Here are the work function and mean nearest-neighbour distance I calculated for 11 films with (10-10) faces that contain palladium, using PBEsol as implemented in the unnamed code.

| crystal | crystal structure | film | work function (eV) | mean nearest-neighbour distance (Å) |
|---|---|---|---|---|
| Pd2Si(10-10) | P-62m | 5.6 Å | 4.8 | 2.39 |
| Pd(10-10) | hcp | 9.4 Å | 5.3 | 2.66 |
| MnPdGe(10-10) | P-62m | 16.2 Å | 4.5 | 2.54 |
| Pd3PtTe2S2(10-10) | – | 7 Å, S at the surface | 5.5 | 2.60 |
| Y3Ga3Pd2Pt4(10-10) | – | 11 Å, Pd at the surface | 3.6 | 2.64 |
| Mn5Pd3Pt2Ge5(10-10) | – | 10 Å, Pt at the surface | 4.8 | 2.53 |
| Fe3Co3NiPd2(10-10) | P31m | 11.5 Å | 4.5 | 2.42 |
| Pd2Ge(10-10) | P-62m | 17.4 Å | 4.8 | 2.50 |
| Pd2Te3(10-10) | R-3 | 8.1 Å | 4.7 | 2.61 |
| PdRh(10-10) | – | 9 Å, Rh at the surface | 5.4 | 2.64 |
| Hf2Mn5Pd3Ge5(10-10) | – | 10 Å, Hf at the surface | 3.8 | 2.58 |

In this set of crystals, knowing the mean nearest-neighbour distance tells you little about the work function. No crystal in the table has a mean nearest-neighbour distance above that of Pd(10-10), which is 2.66 Å, or below that of Pd2Si(10-10), which is 2.39 Å.